Calculated values, HSE06@PBE in GPAW: band gaps for 8 crystals that contain cadmium, one row per crystal. The crystal structures had been relaxed with PBE before these calculations. The mean atomic mass is not a result of the calculations. It follows from the formula.

| crystal | structure | mean atomic mass (u) | band gap (eV) |
|---|---|---|---|
| ZnCd2TeSe2 | Imm2 | 95.96 | 1.1 |
| ZnCdTe2 | R3m | 108.25 | 1.3 |
| Cd6SeS5 | P3m1 | 76.14 | 1.5 |
| MgZn2CdTe2Se2 | Cmm2 | 85.08 | 1.6 |
| MgCd2Se3 | I-4m2 | 81.01 | 1.9 |
| Mg2Zn2CdO5 | Cm | 37.18 | 2.7 |
| Mg4CdO5 | Cm | 28.96 | 3.3 |
| CdPbF4 | P4/mmm | 65.93 | 4.4 |

I see a tendency for the band gap to be smaller where the mean atomic mass is higher. One exception is ZnCdTe2: its mean atomic mass is higher than that of ZnCd2TeSe2 (108.25 u against 95.96 u), yet its band gap is larger (1.3 eV against 1.1 eV). I get the smallest band gap for ZnCd2TeSe2 (1.1 eV) and the largest band gap for CdPbF4 (4.4 eV). Averaged over the 3 crystals that contain tellurium, the band gap is 1.3 eV. For the rest it is 2.8 eV. Whether every crystal here can be made is not something these calculations show. Some are only on paper.